## Computed change in volume per atom and distance to the site's neighbours for point defects in crystals that contain carbon

The table lists the calculated change in volume per atom and distance to the site's neighbours of 14 point defects in crystals that contain carbon, obtained with PBE in GPAW 26.7.0.

| crystal | crystal structure | defect | change in volume (%) | mean distance to neighbours (Å) |
|---|---|---|---|---|
| Al2CO | Ima2 | Se-doped, cell of 32 atoms | 5.600 | 2.3580 |
| Si3C | P-4m2 | 4.17% P | −0.276 | 1.9568 |
| Ca3TeC | Pm-3m | 12.5% As | −1.215 | 3.4580 |
| ZrSiC2 | P6_3mc | Bi-doped, cell of 32 atoms | 1.260 | 2.2641 |
| TiTaNbC3 | P3m1 | Zr-doped, cell of 24 atoms | 1.188 | 2.2765 |
| Si3Ge2C3 | Cmm2 | 16.7% P | −0.784 | 1.9927 |
| HfSiC2 | R3m | Bi-doped, +2.25% biaxial strain in the (0001) plane, cell of 28 atoms | 1.180 | 2.2902 |
| Mo3PC2 | R32 | Te-doped, cell of 24 atoms | 6.612 | 2.5600 |
| Hf3Nb3C5 | Cm | 6.67% B | 0.544 | 2.2954 |
| Ta3AlC2 | P6_3/mmc | 16.7% Fe | −0.074 | 2.9766 |
| LuNi2B2C | I4/mmm | 25% Cu | 1.734 | 2.1708 |
| Hf2Nb4C5 | C2 | Ta-doped, cell of 33 atoms | −0.036 | 2.2194 |
| WC | WC type | 25% Mo | −0.300 | 2.2061 |
| LiC | Immm | 6.25% Mg, −1.5% biaxial strain in the (100) plane | −0.937 | 2.1708 |

The distance to the site's neighbours and the change in volume per atom show no clear relation in this table. Among these crystals, Ca3TeC with 12.5% As has the largest distance to the site's neighbours, at 3.4580 Å, and Si3C with 4.17% P the smallest distance to the site's neighbours, at 1.9568 Å.